# Computed values for crystals of space group Cmcm: densities

With LDA in VASP, the densities were calculated for 9 crystals of space group Cmcm. The results are listed in the table. No calculation gives the mean atomic mass. It is read from the formula.

| crystal | mean atomic mass (u) | density (g/cm³) |
|---|---|---|
| CuO2 | 32 | 6.0 |
| TiSi2 | 35 | 4.2 |
| ZrSi2 | 49 | 5.1 |
| Cu | 64 | 9.2 |
| ZrNi | 75 | 7.9 |
| HfSi2 | 78 | 8.3 |
| WB | 97 | 15.9 |
| YAu | 143 | 10.6 |
| HgTe | 164 | 10.1 |

The density and the mean atomic mass tend to rise together. A higher density is mostly found with a higher mean atomic mass. One exception is WB compared with HgTe: WB has the higher density of the two (15.9 g/cm³ against 10.1 g/cm³), yet its mean atomic mass is lower (97 u against 164 u). HgTe is less dense than WB, although its atoms are heavier. This is explained by the room they take up. The volume per atom is 27.1 Å³ for HgTe, against 10.1 Å³ for WB. Since density is mean atomic mass divided by volume per atom, the larger volume accounts for the difference. Consider TiSi2 4.2 g/cm³, ZrSi2 5.1 g/cm³, HfSi2 8.3 g/cm³. One element is replaced by the next one down its group. The density rises every time. A mean density of 5.9 g/cm³ is obtained for the 3 crystals that contain silicon. The remaining crystals give 9.9 g/cm³.

It is known that LDA usually gives slightly smaller volumes than measured. The densities are thus slightly too high.